## Outward shift of the neighbours, defect formation energy and maximum shift of a host atom in point defects in crystals that contain carbon, computed values

The table lists 9 point defects in crystals that contain carbon. For each one it gives the outward shift of the neighbours, defect formation energy and maximum shift of a host atom. All values were calculated with MACE-MPA-0 in MACE.

```
crystal      crystal structure                                               defect  mean outward shift of neighbours (Å)  defect formation energy (eV)  max. shift of a host atom (Å)
C                      diamond                          C vacancy, cell of 31 atoms                                 0.177                           4.5                            0.2
Hf2CN                     R-3m                         Hf vacancy, cell of 51 atoms                                 0.111                           4.8                            0.1
Zr2Al4C5                  R-3m  C vacancy (next to 3 Al and 3 Zr), cell of 43 atoms                                 0.108                           0.7                            0.2
Ta2C                 CdI2 type                          C vacancy, cell of 26 atoms                                 0.034                           0.7                            0.0
HfTaAlC                  P-3m1           C vacancy (next to 6 Hf), cell of 31 atoms                                 0.027                           2.7                            0.0
Ti3Ta3Al2C4              P-3m1            C vacancy (site 1 of 2), cell of 47 atoms                                 0.025                           2.3                            0.0
Nb2GaC                P6_3/mmc                  Ga-on-Nb antisite, cell of 32 atoms                                 0.018                           2.7                            0.1
Ge7C                     P-43m                          C vacancy, cell of 31 atoms                                −0.080                          −0.4                            0.1
Si4Ge4SnC                   Cm           Ge vacancy (site 1 of 4), cell of 29 atoms                                −0.420                           0.6                            0.6
```

- Crystals with a higher defect formation energy tend to have a larger outward shift of the neighbours as well.
- Take the Ga-on-Nb antisite in Nb2GaC and the C vacancy in Zr2Al4C5. The defect formation energy of the Ga-on-Nb antisite in Nb2GaC is higher (2.7 eV vs. 0.7 eV), but its outward shift of the neighbours is smaller (0.018 Å vs. 0.108 Å). This goes against the trend.
- The defect formation energy spans from −0.4 eV for the C vacancy in Ge7C to 4.8 eV for the Hf vacancy in Hf2CN.